### Volume per atom, density of states near the Fermi level and formation energy of crystals of space group P3m1

Below you'll find the volume per atom, density of states near the Fermi level and formation energy of 16 crystals of space group P3m1. Everything was calculated in SIESTA 5.4.2 at the vdW-DF-C09 level. The mean atomic mass follows directly from the chemical formula, so no calculation was needed for it.

```json
[
  {"crystal": "VBiC2", "mean atomic mass (u)": 70.99, "volume per atom (Å³)": 15.68, "DOS within 0.2 eV of the Fermi level (states/eV per atom)": 0.48, "formation energy (eV/atom)": 0.8326},
  {"crystal": "Ge2SnPb2C", "mean atomic mass (u)": 115.06, "volume per atom (Å³)": 25.26, "DOS within 0.2 eV of the Fermi level (states/eV per atom)": 0.38, "formation energy (eV/atom)": 0.7391},
  {"crystal": "Mo3Ge2Sn2C3", "mean atomic mass (u)": 70.66, "volume per atom (Å³)": 17.58, "DOS within 0.2 eV of the Fermi level (states/eV per atom)": 0.52, "formation energy (eV/atom)": 0.4939},
  {"crystal": "Si3C", "mean atomic mass (u)": 24.07, "volume per atom (Å³)": 14.84, "DOS within 0.2 eV of the Fermi level (states/eV per atom)": 0.24, "formation energy (eV/atom)": 0.2921},
  {"crystal": "Si2Ge2SnC", "mean atomic mass (u)": 55.36, "volume per atom (Å³)": 18.34, "DOS within 0.2 eV of the Fermi level (states/eV per atom)": 0.27, "formation energy (eV/atom)": 0.2812},
  {"crystal": "Si3Ge2Sn2C3", "mean atomic mass (u)": 50.30, "volume per atom (Å³)": 16.50, "DOS within 0.2 eV of the Fermi level (states/eV per atom)": 0.21, "formation energy (eV/atom)": 0.2721},
  {"crystal": "CoCuAuSn", "mean atomic mass (u)": 109.54, "volume per atom (Å³)": 16.64, "DOS within 0.2 eV of the Fermi level (states/eV per atom)": 0.66, "formation energy (eV/atom)": 0.2669},
  {"crystal": "CoCuSnBi", "mean atomic mass (u)": 112.54, "volume per atom (Å³)": 18.54, "DOS within 0.2 eV of the Fermi level (states/eV per atom)": 0.66, "formation energy (eV/atom)": 0.1429},
  {"crystal": "MoSnTe4", "mean atomic mass (u)": 120.84, "volume per atom (Å³)": 27.64, "DOS within 0.2 eV of the Fermi level (states/eV per atom)": 0.63, "formation energy (eV/atom)": -0.0019},
  {"crystal": "GaIn2Te4", "mean atomic mass (u)": 115.68, "volume per atom (Å³)": 33.91, "DOS within 0.2 eV of the Fermi level (states/eV per atom)": 0.47, "formation energy (eV/atom)": -0.2077},
  {"crystal": "PtWSe4", "mean atomic mass (u)": 115.80, "volume per atom (Å³)": 20.90, "DOS within 0.2 eV of the Fermi level (states/eV per atom)": 0.20, "formation energy (eV/atom)": -0.2451},
  {"crystal": "NbVC", "mean atomic mass (u)": 51.95, "volume per atom (Å³)": 12.33, "DOS within 0.2 eV of the Fermi level (states/eV per atom)": 0.57, "formation energy (eV/atom)": -0.5092},
  {"crystal": "NiPtSi", "mean atomic mass (u)": 93.95, "volume per atom (Å³)": 13.29, "DOS within 0.2 eV of the Fermi level (states/eV per atom)": 0.43, "formation energy (eV/atom)": -0.5185},
  {"crystal": "TaVC", "mean atomic mass (u)": 81.30, "volume per atom (Å³)": 12.25, "DOS within 0.2 eV of the Fermi level (states/eV per atom)": 0.38, "formation energy (eV/atom)": -0.5797},
  {"crystal": "ReMoSe2S2", "mean atomic mass (u)": 84.04, "volume per atom (Å³)": 18.48, "DOS within 0.2 eV of the Fermi level (states/eV per atom)": 0.49, "formation energy (eV/atom)": -0.6002},
  {"crystal": "Nb2TeSe2S", "mean atomic mass (u)": 83.90, "volume per atom (Å³)": 22.37, "DOS within 0.2 eV of the Fermi level (states/eV per atom)": 1.07, "formation energy (eV/atom)": -0.8600}
]
```

If you try to line up density of states near the Fermi level against formation energy here, no pattern really shows up. VBiC2 has the highest formation energy here, 0.8326 eV/atom. At the other end is Nb2TeSe2S, with -0.8600 eV/atom.